## Calculated mean nearest-neighbour distance, density and formation energy of crystals of 5 elements

For 9 crystals of 5 elements, the mean nearest-neighbour distance, density and formation energy were calculated with PBEsol using the unnamed code, and the results are gathered in the following table. It should be kept in mind that the mean atomic mass is determined by the formula and is not an outcome of the calculations.

```
crystal,mean nearest-neighbour distance (Å),density (g/cm³),formation energy (eV/atom),mean atomic mass (u)
MgHf2CdFe4Re4 (P1),2.61,13.6,-0.05,121.83
Zr2Ti2NbWN6 (P3m1),2.16,8.5,-1.47,53.25
Sn3Pb3Te2SeS3 (Cm),2.90,7.1,-0.43,117.34
BaSr4Ta2Nb2O15 (P3m1),2.06,6.6,-3.07,53.15
Al2GaCd3Bi3Te3 (Cm),2.72,6.2,-0.14,122.55
Ga2InSb3As2P4 (P1),2.49,5.2,0.04,74.44
Ba4Mg2In2SiGe3 (Fmm2),2.95,4.9,-0.45,89.46
Zn2AlAgSe2S2 (Fmm2),2.35,4.7,-0.69,60.96
Ga2InB3As2P4 (P1),2.11,4.5,0.02,46.70
```

There is a general tendency for the mean nearest-neighbour distance to increase along with the mean atomic mass: a higher mean atomic mass usually goes together with a larger mean nearest-neighbour distance. The comparison between MgHf2CdFe4Re4 and Ba4Mg2In2SiGe3 does not fit this picture. The mean atomic mass of MgHf2CdFe4Re4 is 121.83 u, higher than the 89.46 u of Ba4Mg2In2SiGe3, but the mean nearest-neighbour distance of MgHf2CdFe4Re4 is smaller, at 2.61 Å compared with 2.95 Å. The largest mean nearest-neighbour distance in the table is found for Ba4Mg2In2SiGe3, namely 2.95 Å, and the smallest for BaSr4Ta2Nb2O15, namely 2.06 Å.